The following change in volume per atom, maximum gap near the Fermi level and distance to the site's neighbours of 10 point defects in crystals that contain lutetium come from calculations I ran in VASP with PBEsol.

| crystal | crystal structure | defect | change in volume (%) | max. gap near the Fermi level (eV) | mean distance to neighbours (Å) |
|---|---|---|---|---|---|
| LuTaO4 | C2/c | Nb-doped, cell of 24 atoms | −0.1 | 3.61 | 1.898 |
| LaLuO3 | P3m1 | 16.7% Hf | −1.1 | 2.58 | 2.148 |
| LuYF6 | P2/m | Sc-doped, cell of 32 atoms | −2.2 | 6.06 | 2.168 |
| LuAlO3 | R3c | 12.5% Cd | 5.8 | 4.10 | 2.169 |
| GdLuO3 | P3m1 | 16.7% Ca | 0.9 | 3.14 | 2.269 |
| La5LuO9 | Cm | 11.1% N | 0.5 | 2.71 | 2.456 |
| Lu6WO12 | R-3 | 4.17% S | 2.8 | 2.12 | 2.497 |
| LuYO3 | P3m1 | Ba-doped, +1% biaxial strain in the (0001) plane, cell of 30 atoms | 3.4 | 4.25 | 2.523 |
| LuH3O3 | P6_3 | La-doped, cell of 28 atoms | 5.6 | 3.72 | 2.640 |
| NaLuS2 | R-3m | As-doped, cell of 28 atoms | 1.1 | 1.60 | 2.838 |

In this set, knowing the maximum gap near the Fermi level of a crystal tells little about its distance to the site's neighbours. The maximum gap near the Fermi level is largest for Sc-doped LuYF6 and smallest for As-doped NaLuS2.